Calculated density of states near the Fermi level and density of crystals that contain cobalt

The table below lists the density of states near the Fermi level and density of 8 crystals that contain cobalt, calculated with PBEsol in VASP. For clarity, the mean atomic mass is derived from the formula and is not a calculated result.

```
crystal    structure  DOS within 0.2 eV of the Fermi level (states/eV per atom)  density (g/cm³)  mean atomic mass (u)
CoPt2Si6        Immm                                                        0.2             7.77                  68.6
Al3Co2Rh      P4/mmm                                                        0.4             7.01                  50.3
V2Co3Cu3        C2/m                                                        0.6             8.81                  58.7
Co2NiSe4        C2/m                                                        0.6             7.47                  70.3
AlFeCoNi        P4mm                                                        0.9             7.35                  50.1
TaNbCo5Ru       Pmm2                                                        1.0            11.56                  83.7
AlCoCuRu        P4mm                                                        1.2             8.63                  62.6
Co2Pd         I4/mcm                                                        1.2             9.45                  74.8
```

At the upper end of the density values is TaNbCo5Ru with 11.56 g/cm³. At the lower end is Al3Co2Rh with 7.01 g/cm³. The mean atomic mass and the density broadly rise together. Crystals with a higher mean atomic mass mostly also have a higher density.

This does not hold for Co2NiSe4 and V2Co3Cu3. Although the mean atomic mass of Co2NiSe4 is higher (70.3 u compared with 58.7 u), its density is lower (7.47 g/cm³ compared with 8.81 g/cm³). Although its atoms are heavier, Co2NiSe4 is the less dense of the two. The reason is its larger volume per atom, 15.6 Å³ compared with 11.1 Å³ for V2Co3Cu3, since density is mean atomic mass over volume per atom.